## Calculated volume per atom and transverse speed of sound for crystals of four elements

The following table contains calculated values: the volume per atom and transverse speed of sound of 17 crystals of four elements, obtained with PET-MAD-S 1.6+D3(BJ) in UPET.

```
crystal,structure,volume per atom (Å³),transverse speed of sound (km/s)
YSc2InN4,R-3m,12.29,4.600
ZnAlBS4,I-4,18.43,3.449
Sc2In2N3F3,C2,13.47,3.163
YGaIn2N4,Cm,15.00,2.790
Ga3In3WO12,R3,11.22,2.656
AlGaInAs3,P3m1,24.30,2.637
ZrHf3Sn4S16,P2/m,23.00,2.417
AlInSbAs,P3m1,28.47,2.281
In6Sb2As3P,Pmm2,29.52,2.091
AlGaIn2Sb4,Pmm2,31.49,2.069
Mg6Te4SeS,C222,29.80,2.067
Rb4PdPtC4,C2/m,25.44,1.933
ZnCd3Te2S2,Cmm2,27.84,1.794
Zn2CdHgSe4,R3m,25.45,1.778
MgCdHgS3,P3m1,24.34,1.744
GaInAg2Se4,I-4,25.92,1.518
GaInAg2Te4,I-4,31.77,1.500
```

The volume per atom is largest for GaInAg2Te4, at 31.77 Å³, and smallest for Ga3In3WO12, at 11.22 Å³. A tendency can be seen in the table: a higher transverse speed of sound mostly comes with a smaller volume per atom. Not every pair follows this pattern. For In6Sb2As3P the transverse speed of sound is 2.091 km/s and for MgCdHgS3 it is 1.744 km/s, so In6Sb2As3P has the higher transverse speed of sound, yet the volume per atom of In6Sb2As3P, 29.52 Å³, is larger than the 24.34 Å³ of MgCdHgS3. Likewise, AlGaIn2Sb4 has a higher transverse speed of sound than GaInAg2Se4, 2.069 km/s as opposed to 1.518 km/s, but its volume per atom of 31.49 Å³ is larger than that of GaInAg2Se4, which is 25.92 Å³. A mean volume per atom of 13.59 Å³ is found for the 3 crystals that contain nitrogen, compared with 25.50 Å³ for the rest. Ga3In3WO12 and AlGaInAs3 have nearly the same transverse speed of sound (2.656 km/s and 2.637 km/s) but clearly different volumes per atom: 11.22 Å³ and 24.30 Å³.